## Crystals that contain molybdenum: computed density of states near the Fermi level and Fermi velocity

Here are the calculated density of states near the Fermi level and Fermi velocity for 14 crystals that contain molybdenum, obtained with MS2 in GPAW 26.7.0. Before these calculations, the structures were relaxed with PBEsol, a different method. The mean atomic masses are taken from the formulas and were not calculated.

| crystal | structure | DOS within 0.2 eV of the Fermi level (states/eV per atom) | mean atomic mass (u) | mean Fermi velocity (×10⁵ m/s) |
|---|---|---|---|---|
| WMo2 | CdI2 type | 0.5 | 125 | 7.81 |
| TaMo2 | CdI2 type | 0.5 | 124 | 7.58 |
| IrMoSi | half-Heusler | 0.7 | 105 | 3.85 |
| WMoC | P3m1 | 0.5 | 97 | 6.61 |
| NbMo2 | CdI2 type | 0.8 | 95 | 5.90 |
| TaMoN2 | P-6m2 | 0.5 | 76 | 4.64 |
| MnMo | Cmmm | 0.8 | 75 | 5.27 |
| TiMo | Cmmm | 1.1 | 72 | 4.64 |
| MoS | NiAs type | 1.0 | 64 | 4.16 |
| MoP | WC type | 0.4 | 63 | 6.38 |
| CoMoSi | half-Heusler | 1.1 | 61 | 2.09 |
| MoN | NiAs type | 0.9 | 55 | 3.45 |
| TiMoN2 | P-6m2 | 0.3 | 43 | 2.21 |
| MoSiC2 | R3m | 0.4 | 37 | 3.19 |

The Fermi velocity ranges from 2.09 ×10⁵ m/s for CoMoSi to 7.81 ×10⁵ m/s for WMo2. As a tendency, a higher Fermi velocity goes with a higher mean atomic mass. MoP and IrMoSi go against this. The Fermi velocity of MoP is higher (6.38 ×10⁵ m/s against 3.85 ×10⁵ m/s), but its mean atomic mass is lower (63 u against 105 u). For the 3 crystals that contain silicon, the Fermi velocity averages 3.04 ×10⁵ m/s. The remaining crystals average 5.33 ×10⁵ m/s.